## Table of formation energy, volume per atom and net spin moment per atom for crystals of space group R-3m

10 crystals of space group R-3m with their formation energy, volume per atom and net spin moment per atom, calculated with PBE in VASP 6.6.1.

| crystal | formation energy (eV/atom) | volume per atom (Å³) | net moment per atom (μB) |
|---|---|---|---|
| VMnN2 | −0.577 | 8.7 | 0.8 |
| Y2Fe17B3 | −0.088 | 12.4 | 1.6 |
| TiMn2B6 | −0.506 | 8.0 | 0.4 |
| Ca3Co6NiB2 | −0.101 | 13.4 | 0.4 |
| CaNi12B6 | −0.355 | 10.1 | 0.0 |
| LaInFeCu4 | −0.113 | 16.6 | 0.0 |
| LaSm | 0.021 | 37.1 | 3.3 |
| Y4Ga5Ni9 | −0.571 | 15.3 | 0.0 |
| Y2Co11Ni6 | −0.152 | 12.6 | 1.0 |
| K4Co7Pb2 | 0.560 | 25.9 | 0.0 |

Mostly, a crystal with a higher formation energy also has a larger volume per atom. Against the trend, Y2Fe17B3 has a higher formation energy than Y4Ga5Ni9, −0.088 eV/atom against −0.571 eV/atom, while its volume per atom of 12.4 Å³ is smaller than the 15.3 Å³ of Y4Ga5Ni9.